### Band gaps of crystals of three elements

For 17 crystals of three elements, the table gives band gaps. The values come from HSE06@PBE calculations that I run in GPAW 26.7.0. The structures come from an earlier relaxation with PBE, not with the method used here. Unlike the other columns, the mean atomic mass follows directly from the formula.

| crystal | structure | band gap (eV) | mean atomic mass (u) |
|---|---|---|---|
| YAl3O6 | C2/m | 6.11 | 27 |
| SiGeO4 | F-43m | 6.00 | 27 |
| LiMgF3 | cubic perovskite | 5.63 | 18 |
| Si5GeN8 | Pm | 5.45 | 23 |
| Be4SeS3 | P-43m | 3.59 | 26 |
| Na3IO | Pm-3m | 3.48 | 42 |
| Mg3CdS4 | P3m1 | 3.18 | 39 |
| AlGaSe3 | Cc | 2.15 | 67 |
| ZnCd3S4 | P-43m | 2.12 | 66 |
| Al5InAs6 | P31m | 2.04 | 58 |
| Ag2BrCl | Imma | 1.96 | 83 |
| WMoO6 | Fm-3m | 1.77 | 47 |
| InAgO2 | P6_3/mmc | 1.41 | 64 |
| Ca3SbN | Pm-3m | 1.37 | 51 |
| Sn4Se7S | R3m | 0.96 | 88 |
| Pb6Se5S | C2/m | 0.80 | 139 |
| Si21Ge2Sn | Cmm2 | 0.70 | 36 |

Si21Ge2Sn has the smallest band gap, 0.70 eV, and YAl3O6 the largest, 6.11 eV. As a rule, though not a strict one, a crystal with a larger band gap has a lower mean atomic mass. Against this tendency, AlGaSe3 has a larger band gap than Si21Ge2Sn (2.15 eV against 0.70 eV) and yet a higher mean atomic mass (67 u against 36 u).